GPAW was used with PBE+D3(BJ) for all entries. The table holds minimum optical phonon frequency and band gap. It covers 10 crystals that contain carbon.

\begin{tabular}{lrrr}
\hline
crystal & structure & min. optical phonon at Γ (cm⁻¹) & band gap (eV) \\
\hline
Si2CO2 & I-4m2 & 265 & 2.7 \\
Li2Be2CS & P4mm & 205 & 1.5 \\
Li2Be2SeC & P4mm & 176 & 1.2 \\
Ge2CO2 & I-4m2 & 168 & 1.4 \\
VBiC2 & R3m & 82 & 0.2 \\
As2TeC2 & P-3m1 & 68 & 0.0 \\
NbBiC2 & R3m & 65 & 0.3 \\
TaBiC2 & R3m & 60 & 0.7 \\
Pb2CO2 & I-4m2 & 31 & 0.0 \\
Si4GeC7 & P-6 & -91 & 0.3 \\
\hline
\end{tabular}

The minimum optical phonon frequency tends to follow the band gap. Crystals whose band gap is larger mostly have a minimum optical phonon frequency that is higher. An exception is TaBiC2 compared with VBiC2. Its band gap is larger: 0.7 eV versus 0.2 eV. Its minimum optical phonon frequency is lower: 60 cm⁻¹ versus 82 cm⁻¹.

A further exception follows. For Si4GeC7, the band gap is 0.3 eV. For As2TeC2, it is 0.0 eV. So Si4GeC7 has the larger band gap. But the minimum optical phonon frequency of Si4GeC7 is lower, at -91 cm⁻¹ against 68 cm⁻¹ for As2TeC2. Here the minimum optical phonon frequency drops steadily: VBiC2 82 cm⁻¹, NbBiC2 65 cm⁻¹, TaBiC2 60 cm⁻¹. The only change is one element, going down its group. Keep in mind that PBE+D3(BJ) usually gives band gaps that are too small compared with measurement. Look at the negative entries in this table. A negative frequency here stands for an imaginary one. An imaginary frequency means the structure is not stable in this form.